The table lists 13 crystals that contain niobium together with their maximum zone-centre phonon frequency without LO shift and elastic constant C44, calculated with MACE-MPA-0 in MACE 0.3.16.

| crystal | structure | max. phonon at Γ, no LO shift (cm⁻¹) | C44 (GPa) |
|---|---|---|---|
| Ta3Nb3B4C2 | P-3m1 | 687.1 | 228 |
| Nb3Co3Si2Ge | P-6 | 410.1 | 151 |
| Hf5NbN6 | P-3m1 | 467.5 | 150 |
| NbWGe4 | P4/mmm | 253.3 | 111 |
| Ba2TiNbO6 | Fm-3m | 607.6 | 90 |
| Nb3CrMoN5 | P3m1 | 591.5 | 83 |
| HfTa2Nb2N5 | I4mm | 575.9 | 78 |
| NbRuMo | P3m1 | 209.6 | 72 |
| NbO2 | rutile | 534.2 | 70 |
| TaNbIn2Fe4 | R-3m | 223.0 | 69 |
| Ta3Nb3V2N8 | P3m1 | 566.5 | 66 |
| TiNb3N4 | Pm-3m | 450.9 | 39 |
| SrNb3C6 | R3m | 1115.4 | 30 |

The maximum zone-centre phonon frequency without LO shift ranges from 209.6 cm⁻¹ for NbRuMo to 1115.4 cm⁻¹ for SrNb3C6. The maximum zone-centre phonon frequency without LO shift gives no reliable indication of the elastic constant C44 in this set.